For 9 crystals that contain sulfur, the table gives the band gaps. The values come from calculations with r2SCAN+D3(BJ), carried out in GPAW 26.7.0. The calculations start from structures relaxed with another method, PBE+D3(BJ). The mean atomic mass is not a result of the calculations. It follows directly from the formula.

| crystal | structure | mean atomic mass (u) | band gap (eV) |
|---|---|---|---|
| In2S3 | R-3m | 65.2 | 0.798 |
| InS | R3m | 73.4 | 1.129 |
| AuSbS2 | P4mm | 95.7 | 0.000 |
| As2Se2S | Cm | 68.0 | 0.822 |
| Cu2BiSbS4 | P2_1/m | 73.3 | 0.628 |
| SiS2 | I-42d | 30.7 | 3.208 |
| In4SeS3 | P3m1 | 79.3 | 1.060 |
| Al4SeS3 | P3m1 | 35.4 | 1.600 |
| GaS | P6_3mc | 50.9 | 1.834 |

Where the band gap is larger, the mean atomic mass is usually lower. One exception is InS. Its band gap of 1.129 eV exceeds the 0.798 eV of In2S3, but its mean atomic mass (73.4 u) is higher than that of In2S3 (65.2 u).